Listed below are the calculated maximum atomic spin moment, formation energy and degree of spin polarisation near the Fermi level of 7 crystals that contain titanium. All values come from PBEsol calculations carried out in SIESTA.

| crystal | max. spin moment of an atom (μB) | formation energy (eV/atom) | degree of spin polarisation (%) |
|---|---|---|---|
| SrTi3O6 (P4/mmm) | 1.58 | -3.00 | 74 |
| TiMnGa2 (Cmmm) | 2.50 | -0.31 | 5 |
| Ti3VS6 (R-3) | 1.54 | -1.49 | 15 |
| TiAlInP3 (P3m1) | 0.79 | -0.33 | 56 |
| TiSi2SnC2 (P3m1) | 0.58 | 0.36 | 30 |
| ScTiO3 (R-3c) | 0.72 | -3.33 | 77 |
| TiVO4 (Cmmm) | 0.90 | -2.96 | 99 |

As a general tendency, the degree of spin polarisation near the Fermi level is lower where the formation energy is higher. One exception concerns TiAlInP3 and Ti3VS6. The formation energy is higher for TiAlInP3 (-0.33 eV/atom) than for Ti3VS6 (-1.49 eV/atom), while the degree of spin polarisation near the Fermi level of TiAlInP3, at 56 %, is higher than that of Ti3VS6, at 15 %. For the 3 crystals that contain oxygen, the degree of spin polarisation near the Fermi level averages 83 %. The other crystals average 26 %.